# Data set: effective electron mass and density of crystals of space group Cm that contain arsenic

This table lists the effective electron mass and density of 8 crystals of space group Cm that contain arsenic. We calculate all values with PBE in VASP.

```
crystal,electron mass (mₑ),density (g/cm³)
AlGa4As5,0.026,4.76
Al2Ga2InAs5,0.041,4.59
Al2InSbAs2,0.053,4.43
Al2Ga2InAs4P,0.056,4.40
Al2Ga3SbAs3P,0.053,4.38
Al3In2As4P,0.069,4.23
Al2In3AsP4,0.090,4.03
Al4GaIn3As2P6,0.146,3.79
```

Al4GaIn3As2P6 shows the lowest density (3.79 g/cm³), while AlGa4As5 shows the highest (4.76 g/cm³). As a rule, though not without exceptions, the density is lower where the effective electron mass is larger. The tendency does not hold for Al2Ga2InAs4P and Al2Ga3SbAs3P. Although Al2Ga2InAs4P has a larger effective electron mass (0.056 mₑ, against 0.053 mₑ for Al2Ga3SbAs3P), its density of 4.40 g/cm³ is higher than the 4.38 g/cm³ of Al2Ga3SbAs3P. For the 5 crystals that contain phosphorus, the density averages 4.17 g/cm³, compared with 4.59 g/cm³ for the rest.